# A table of lattice parameter b, band gap and lattice parameter c for crystals of space group Pbam that contain oxygen

We calculated the lattice parameter b, band gap and lattice parameter c of 8 crystals of space group Pbam that contain oxygen with PBE, using Quantum ESPRESSO, and list them in the table.

```json
[
  {"crystal": "Zn2SnO4", "b (Å)": 9.7343, "band gap (eV)": 1.1, "c (Å)": 3.306},
  {"crystal": "Ca2SnO4", "b (Å)": 9.8263, "band gap (eV)": 2.8, "c (Å)": 3.303},
  {"crystal": "Mg2SnO4", "b (Å)": 9.9430, "band gap (eV)": 2.7, "c (Å)": 3.109},
  {"crystal": "Sr2HfO4", "b (Å)": 10.3480, "band gap (eV)": 3.5, "c (Å)": 3.376},
  {"crystal": "Ba2SnO4", "b (Å)": 10.6848, "band gap (eV)": 2.0, "c (Å)": 3.514},
  {"crystal": "Ba2PbO4", "b (Å)": 10.7571, "band gap (eV)": 1.1, "c (Å)": 3.661},
  {"crystal": "Ta2O5", "b (Å)": 12.0427, "band gap (eV)": 3.0, "c (Å)": 3.605},
  {"crystal": "Nb2O5", "b (Å)": 12.1372, "band gap (eV)": 2.5, "c (Å)": 3.579}
]
```

Crystals with a larger lattice parameter b tend to have a larger lattice parameter c as well. Not every pair fits, however. Compared with Zn2SnO4, Mg2SnO4 has the larger lattice parameter b, 9.9430 Å against 9.7343 Å, and still its lattice parameter c of 3.109 Å is smaller than the 3.306 Å of Zn2SnO4. The mean lattice parameter b is 10.0471 Å for the 4 crystals that contain tin and 11.3212 Å for those that do not. Of the crystals in the table, Nb2O5 has the largest lattice parameter b, at 12.1372 Å, while Zn2SnO4 has the smallest, at 9.7343 Å.